# Calculated band gap on the k-point mesh and net spin moment per atom for crystals of space group Cm that contain fluorine

The band gap on the k-point mesh and net spin moment per atom tabulated here were calculated for 7 crystals of space group Cm that contain fluorine. The calculations used r2SCAN and were run in VASP. The crystal structures were relaxed beforehand with PBE+U, a different method from the one used for the values here. Gaps under 0.1 eV are given as zero. The mean atomic mass listed here requires no calculation beyond averaging the atomic masses in the formula.

| crystal | mean atomic mass (u) | gap on the k-point mesh (eV) | net moment per atom (μB) |
|---|---|---|---|
| Ba3SrMn4F16 | 42.64 | 3.0 | 0.000 |
| Co5B3O9F | 27.23 | 1.4 | 0.167 |
| BaCa3Mn4F16 | 32.55 | 2.8 | 0.000 |
| BaNa2Fe4F12 | 33.40 | 1.1 | 0.000 |
| Fe5B3O9F | 26.37 | 0.0 | 0.217 |
| V7NiO12F4 | 28.47 | 0.2 | 0.458 |
| Li3Co3OF7 | 24.76 | 1.6 | 0.214 |

A mean net spin moment per atom of 0.264 μB is found for the 4 crystals that contain oxygen, and one of 0.000 μB for those that do not. Taken as a whole, the table suggests that a smaller net spin moment per atom usually accompanies a higher mean atomic mass. One departure from the trend involves V7NiO12F4 and Li3Co3OF7. The mean atomic mass is 28.47 u for V7NiO12F4 and 24.76 u for Li3Co3OF7, whereas the net spin moment per atom is 0.458 μB and 0.214 μB respectively, so the net spin moment per atom of V7NiO12F4 is larger despite its higher mean atomic mass. Some of the crystals considered exist only on paper, and calculations of this type give no indication of whether all of them can be made.